Below are 8 point defects in crystals that contain germanium, each with its distance to the site's neighbours, substitution energy and change in volume per atom as calculated with PET-OMat-S+D3(BJ) in UPET.

| crystal | crystal structure | defect | mean distance to neighbours (Å) | substitution energy (eV) | change in volume (%) |
|---|---|---|---|---|---|
| Mg2HfGeO6 | R3 | Bi-doped, cell of 40 atoms | 2.2476 | 8.0 | 1.4 |
| MgZnGeSnO6 | R3 | Ag-doped, cell of 40 atoms | 2.2801 | 6.8 | 2.4 |
| MgZnGeO4 | Imma | Au-doped, cell of 28 atoms | 2.2675 | 4.8 | 3.3 |
| Y2Ge2O7 | Fd-3m | Bi-doped, cell of 44 atoms | 2.1650 | 3.6 | 3.5 |
| Ba2Ge | Pnma | Al-doped, cell of 24 atoms | 3.6083 | 1.6 | 0.8 |
| GeSiC2 | P-6m2 | Ga-doped, cell of 36 atoms | 1.8571 | 0.8 | -0.3 |
| GeO2 | P3_121 | B-doped, cell of 27 atoms | 1.4870 | 0.5 | -5.4 |
| Ru4Si3Ge | R3 | Co-doped, cell of 32 atoms | 2.6566 | 0.2 | -0.9 |

Sorting by change in volume per atom does not bring the distance to the site's neighbours into any clear order. If we group by whether the crystals contain oxygen, the 5 that do average 2.0894 Å in distance to the site's neighbours, and the others 2.7073 Å.

The defects are neutral, and their energies are for atoms exchanged with the pure elements.